For 10 crystals of space group R-3m, the mean nearest-neighbour distances were calculated with PBEsol+D3(BJ) in GPAW. The results are given below. The mean atomic mass is computed from the formula and is not an output of the calculations.

| crystal | mean atomic mass (u) | mean nearest-neighbour distance (Å) |
|---|---|---|
| Ca2IN | 55.27 | 2.64 |
| CdPbS2 | 95.93 | 2.74 |
| ZnPbS2 | 84.17 | 2.62 |
| B6P | 13.69 | 1.75 |
| NaInH4 | 23.64 | 2.02 |
| B6Sb | 26.66 | 1.80 |
| B6Bi | 39.12 | 1.81 |
| KLaS2 | 60.53 | 2.93 |
| InSb | 118.29 | 2.97 |
| B6As | 19.97 | 1.77 |

At 2.97 Å, the mean nearest-neighbour distance of InSb is the largest in the set. The mean nearest-neighbour distance of B6P, 1.75 Å, is the smallest. In general, a higher mean atomic mass goes with a larger mean nearest-neighbour distance in this table. One exception is CdPbS2 compared with KLaS2. Its mean atomic mass of 95.93 u exceeds the 60.53 u of KLaS2, while its mean nearest-neighbour distance of 2.74 Å is smaller than the 2.93 Å of KLaS2. Replacing one element by the next heavier one in its group raises the mean nearest-neighbour distance at every step: B6P 1.75 Å, B6As 1.77 Å, B6Sb 1.80 Å, B6Bi 1.81 Å.